The table below lists the elastic constant C13 and elastic constant C33 of 14 crystals that contain cobalt, all calculated with EAM in LAMMPS.

\begin{tabular}{lrrr}
\hline
crystal & structure & C13 (GPa) & C33 (GPa) \\
\hline
CoMo2 & I4/mcm & 169.6 & 380.1 \\
Co3Au5 & P4mm & 164.9 & 182.6 \\
Co6WMo & P4/mmm & 164.9 & 214.8 \\
CoNi8 & I4/mmm & 148.5 & 241.8 \\
CoCu2Pt & P4mm & 134.1 & 178.8 \\
FeCo3Cu3W & P-4m2 & 129.0 & 156.3 \\
Ta2Co9Mo & R3m & 125.5 & 316.3 \\
Ti2CoCu & P4/mmm & 118.5 & 124.0 \\
Fe2CoNi2Pt3 & R3m & 117.8 & 275.6 \\
Ti2CoCu & P4/nmm & 110.8 & 134.2 \\
Co6Ni5Cu & P3m1 & 92.4 & 295.0 \\
Fe2Co5Cu3 & P3m1 & 86.8 & 293.4 \\
CoNi2Cu2 & R-3m & 76.1 & 272.1 \\
CoCu & WC type & 71.9 & 267.9 \\
\hline
\end{tabular}

The elastic constant C33 ranges from 124.0 GPa for Ti2CoCu (P4/mmm) to 380.1 GPa for CoMo2. The elastic constant C33 does not follow the elastic constant C13 in any recognisable way here. The mean elastic constant C33 is 303.7 GPa for the 3 crystals that contain molybdenum and 220.2 GPa for all other crystals in the table. With 118.5 GPa and 117.8 GPa, Ti2CoCu (P4/mmm) and Fe2CoNi2Pt3 are close in elastic constant C13, yet their elastic constant C33 is 124.0 GPa and 275.6 GPa respectively.